Crystals of four elements: quasiparticle mass enhancement and Sommerfeld coefficient

In this section I turn to 7 crystals of four elements. Their quasiparticle mass enhancement and Sommerfeld coefficient, as listed below, come from calculations with PBEsol+DMFT that I carried out in w2dynamics 1.1.5 on the bands of Quantum ESPRESSO 7.5. The atomic positions and cell shapes are those obtained by an earlier relaxation with PBEsol. The DMFT results are for the paramagnetic state at 600 K.

| crystal | mass enhancement | Sommerfeld coefficient γ (mJ/(K²·mol of atoms)) |
|---|---|---|
| Zr2HfTiN2 (Amm2) | 1.06 | 1.3 |
| HfNb3CN3 (Pm-3m) | 1.10 | 1.3 |
| ZrTiNbN3 (Imm2) | 1.13 | 1.0 |
| LaNiPO (P4/nmm) | 1.16 | 0.8 |
| InNi4Sn2Sb (I4/mmm) | 1.23 | 1.8 |
| GdYCuO4 (Cmcm) | 1.96 | 0.5 |
| LaMnPO (P4/nmm) | 2.88 | 6.0 |

The Sommerfeld coefficient gives little indication of the quasiparticle mass enhancement here. The two do not appear to be related in any clear way. The largest quasiparticle mass enhancement in the table belongs to LaMnPO and the smallest to Zr2HfTiN2.